**Results for crystals of space group R-3m that contain oxygen: density, static permittivity, birefringence and Poisson's ratio**

This table lists the density, static permittivity, birefringence and Poisson's ratio of 15 crystals of space group R-3m that contain oxygen, calculated with PBEsol in VASP 6.6.1.

```
crystal     density (g/cm³)  static relative permittivity  birefringence, extraordinary less ordinary index  Poisson's ratio
Ca2MgP2O8              3.45                            31                                              0.04            0.400
MgHgO2                 8.00                             9                                              0.32            0.377
ScAgO2                 5.65                            13                                             -0.13            0.368
Ba2AuClO2              5.93                             9                                             -0.02            0.365
BaCdC2O6               4.54                            13                                             -0.22            0.363
Ba2CuClO2              4.63                             9                                             -0.09            0.356
K2SrC2O6               2.91                             7                                             -0.16            0.311
BaMgC2O6               3.90                             9                                             -0.20            0.310
YOF                    5.32                            13                                             -0.07            0.296
Rb2MgC2O6              3.65                             7                                             -0.17            0.294
Zn2Al3GaO8             5.00                             9                                              0.03            0.288
ScZn2Al3O8             4.54                            11                                              0.08            0.284
RbLaO2                 5.52                            19                                             -0.16            0.282
RbYO2                  5.12                            15                                             -0.10            0.254
KYO2                   4.22                            14                                             -0.15            0.245
```

- The Poisson's ratio ranges from 0.245 for KYO2 up to 0.400 for Ca2MgP2O8.
- In this table, the birefringence and the Poisson's ratio don't seem to be related in any clear way.
- The mean Poisson's ratio is 0.265 across the 3 crystals that contain yttrium, compared with 0.333 across the others.